Calculations with PBEsol in VASP 6.6.1 supplied the distance to the site's neighbours and maximum atomic spin moment shown below for 16 point defects in crystals that contain iron.

```
crystal      crystal structure                      defect  mean distance to neighbours (Å)  max. spin moment of an atom (μB)
TaFeB                    P-62m   C-doped, cell of 27 atoms                             2.06                              0.00
Li2Fe2AsP                 P4mm  Co-doped, cell of 24 atoms                             2.25                              0.31
FeCo3S8                    R-3  Se-doped, cell of 24 atoms                             2.31                              0.64
ScFe2                 P6_3/mmc                    12.5% Mn                             2.42                              1.34
Fe5Si3                P6_3/mcm  Co-doped, cell of 32 atoms                             2.33                              1.69
LuFe2              cubic Laves                    12.5% Ta                             2.89                              1.72
Fe3N                    P6_322                     16.7% C                             1.89                              1.96
FeCo                      P3m1                    16.7% Ni                             2.46                              2.22
Fe2CoNi2                  I4mm                      10% Al                             2.52                              2.36
Fe2Ni                   I4/mmm                    5.56% Co                             2.49                              2.49
Fe2Co6NiSi3              P-3m1                    11.1% Ge                             2.58                              2.73
Fe2NiPd                 P4/mmm                    12.5% Co                             2.57                              2.74
Fe3CoNiPt                 P4mm                    8.33% Al                             2.59                              2.76
Fe2Co3Pt3                P-4m2                    12.5% Cu                             2.58                              2.92
Fe2PtRu                 P4/mmm  Mn-doped, cell of 32 atoms                             2.62                              2.95
MnFe2Ni9                P4/mmm                    11.1% Co                             2.47                              3.14
```

Crystals with a larger maximum atomic spin moment tend to have a larger distance to the site's neighbours as well, although the relation is not strict. One exception is MnFe2Ni9 with 11.1% Co: its maximum atomic spin moment of 3.14 μB is larger than the 1.72 μB of LuFe2 with 12.5% Ta, but its distance to the site's neighbours, 2.47 Å, is smaller than that of LuFe2 with 12.5% Ta, 2.89 Å. With a maximum atomic spin moment of 1.69 μB, Co-doped Fe5Si3 nearly matches LuFe2 with 12.5% Ta (1.72 μB). Its distance to the site's neighbours of 2.33 Å, however, is clearly different from the 2.89 Å of LuFe2 with 12.5% Ta.